The table lists the distance to the site's neighbours and change in volume per atom of 18 point defects in crystals that contain silicon, calculated with r2SCAN in the unnamed plane-wave code.

| crystal | crystal structure | defect | mean distance to neighbours (Å) | change in volume (%) |
|---|---|---|---|---|
| Si4Ge3Sn4C5 | Pm | 20% P | 2.2763 | 7.354 |
| PtSi | Pnma | 12.5% Sn | 2.7538 | 4.096 |
| In2Si2O7 | C2/m | 12.5% Nb | 1.8561 | 3.466 |
| SiN2 | Pa-3 | Nb-doped, cell of 48 atoms | 2.0797 | 3.065 |
| SiO2 | rutile | 6.25% Na | 2.0317 | 3.034 |
| Zr3Co2Ni2Si5 | Pmm2 | Ru-doped, cell of 24 atoms | 2.5808 | 1.579 |
| Co2NiSi6 | I4/mmm | Pt-doped, cell of 45 atoms | 2.4525 | 1.496 |
| WSi2 | P6_222 | As-doped, cell of 27 atoms | 2.6597 | 1.198 |
| Si | diamond | Cd-doped, cell of 54 atoms | 2.5183 | 0.883 |
| WSiGe | Cm | As-doped, cell of 36 atoms | 2.7025 | 0.679 |
| Si9Ge | R3m | Al-doped, cell of 40 atoms | 2.4304 | 0.676 |
| ZrTiSi2 | Pmn2_1 | Ge-doped, cell of 32 atoms | 2.6806 | 0.436 |
| Ni2SiGe | P2_1/m | Zn-doped, cell of 32 atoms | 2.4452 | 0.358 |
| Co3IrSi4 | R3 | 8.33% Ni | 2.5726 | 0.221 |
| SiGe | P-6m2 | 4.17% Al, +0.8% biaxial strain in the (0001) plane | 2.4491 | 0.212 |
| Si6Ge3Sn | Imm2 | As-doped, cell of 30 atoms | 2.4603 | 0.205 |
| Si3Ge5 | P3m1 | Ga-doped, cell of 72 atoms | 2.4087 | 0.004 |
| SiGe6C | P3m1 | Ga-doped, cell of 32 atoms | 2.3777 | -0.259 |

With 2.7538 Å, PtSi with 12.5% Sn has the largest distance to the site's neighbours of all, while the distance to the site's neighbours of In2Si2O7 with 12.5% Nb, 1.8561 Å, is the smallest in the table. In this table, the change in volume per atom and the distance to the site's neighbours are not related in any clear way.